### The change in volume per atom, density of states near the Fermi level and distance to the site's neighbours of point defects in crystals that contain tin

What follows is a set of 6 point defects in crystals that contain tin, with the change in volume per atom, density of states near the Fermi level and distance to the site's neighbours of each worked out by calculation with r2SCAN in VASP 6.6.1.

```
crystal,crystal structure,defect,change in volume (%),DOS within 0.4 eV of the Fermi level (states/eV per atom),mean distance to neighbours (Å)
SiGeSn2,P3m1,6.25% Bi,0.88,0.17,2.8798
Si5Sn3,P3m1,5% Al,0.64,0.11,2.5259
Si3Sn2,R3m,16.7% P,0.18,0.29,2.4992
Si2Sn,Cm,4.17% P,-0.22,0.12,2.4623
MgCu4Sn,F-43m,"Zn-doped, cell of 24 atoms",-1.41,0.32,2.8742
AuSn,NiAs type,"Ir-doped, cell of 32 atoms",-1.69,0.39,2.7502
```

As a loose trend, the change in volume per atom is smaller in those crystals whose density of states near the Fermi level is higher. The comparison of SiGeSn2 with 6.25% Bi with Si5Sn3 with 5% Al goes against the trend. With 0.17 states/eV per atom to 0.11 states/eV per atom, SiGeSn2 with 6.25% Bi has the higher density of states near the Fermi level, but with 0.88 % to 0.64 %, its change in volume per atom is the larger of the two.